Crystals of two elements, with minimum direct gaps

This table holds calculated minimum direct gaps for 15 crystals of two elements. The method is SCAN, and the program is GPAW 26.7.0. The geometries come from an earlier relaxation with PBE, not from the method used for the values. Mean atomic mass comes straight from the formula, not from the calculations.

| crystal | minimum direct gap (eV) | mean atomic mass (u) |
|---|---|---|
| Li2O (antifluorite) | 5.87 | 10.0 |
| SiO2 (P6_222) | 6.31 | 20.0 |
| SiO2 (I4_1/amd) | 7.34 | 20.0 |
| CaF2 (fluorite) | 7.93 | 26.0 |
| TiO2 (P3_221) | 3.94 | 26.6 |
| GeO2 (Pbcn) | 1.91 | 34.9 |
| GeO2 (P3_221) | 3.83 | 34.9 |
| GeO2 (rutile) | 1.66 | 34.9 |
| Si7Ge5 (P3m1) | 0.61 | 46.6 |
| SnO2 (P3_221) | 2.33 | 50.2 |
| SnO2 (rutile) | 1.25 | 50.2 |
| GaP (R-3m) | 1.51 | 50.3 |
| InP (R-3m) | 0.71 | 72.9 |
| CsI3 (Pnma) | 2.17 | 128.4 |
| PbSe (rock salt) | 0.63 | 143.1 |

Crystals with a larger minimum direct gap mostly have a lower mean atomic mass. Si7Ge5 and CsI3 are one counterexample. The minimum direct gap of CsI3 (2.17 eV) is larger than that of Si7Ge5 (0.61 eV), but the mean atomic mass of CsI3 (128.4 u) is higher than that of Si7Ge5 (46.6 u).

The same thing happens with CaF2 and Li2O. The minimum direct gap of CaF2 is larger (7.93 eV against 5.87 eV), but its mean atomic mass, 26.0 u, is higher than that of Li2O, which is 10.0 u. The minimum direct gap ranges from 0.61 eV for Si7Ge5 up to 7.93 eV for CaF2.